## Elastic constant C33 and elastic constant C13 of crystals of space group R32

For 14 crystals of space group R32, the elastic constant C33 and elastic constant C13 given here were computed at the PET-MAD-S 1.6 level using UPET 0.3.1.

| crystal | C33 (GPa) | C13 (GPa) |
|---|---|---|
| VW2N3 | 655.01 | 201.80 |
| Ta2VN3 | 764.96 | 166.35 |
| NbRu11 | 496.31 | 139.31 |
| TaMo2N3 | 461.46 | 138.35 |
| Ti3W3Sb2 | 270.48 | 120.50 |
| Zr3Mo3Bi2 | 225.29 | 104.18 |
| Au5Sn | 140.96 | 96.62 |
| TaV2N3 | 798.26 | 89.76 |
| Si5Sn | 140.02 | 80.54 |
| In4Se3S3 | 103.83 | 48.30 |
| Ca2Si3B | 158.68 | 37.22 |
| Li5As | 46.09 | 15.50 |
| Li5Sb | 47.33 | 11.77 |
| Ca3BBr3N2 | 31.98 | 11.50 |

In general, the elastic constant C13 rises with the elastic constant C33, though not in every case. TaV2N3 and TaMo2N3 run counter to this tendency. TaV2N3 has the higher elastic constant C33 of the two, 798.26 GPa against 461.46 GPa, but a lower elastic constant C13, 89.76 GPa against 138.35 GPa. A second departure is seen for Ca2Si3B relative to Si5Sn: the elastic constant C33 of Ca2Si3B is higher, 158.68 GPa versus 140.02 GPa, whereas its elastic constant C13 is lower, 37.22 GPa versus 80.54 GPa. The 3 crystals that contain vanadium have a mean elastic constant C13 of 152.64 GPa, compared with 73.07 GPa for the others. The highest elastic constant C13 in the table belongs to VW2N3 (201.80 GPa), and the lowest to Ca3BBr3N2 (11.50 GPa).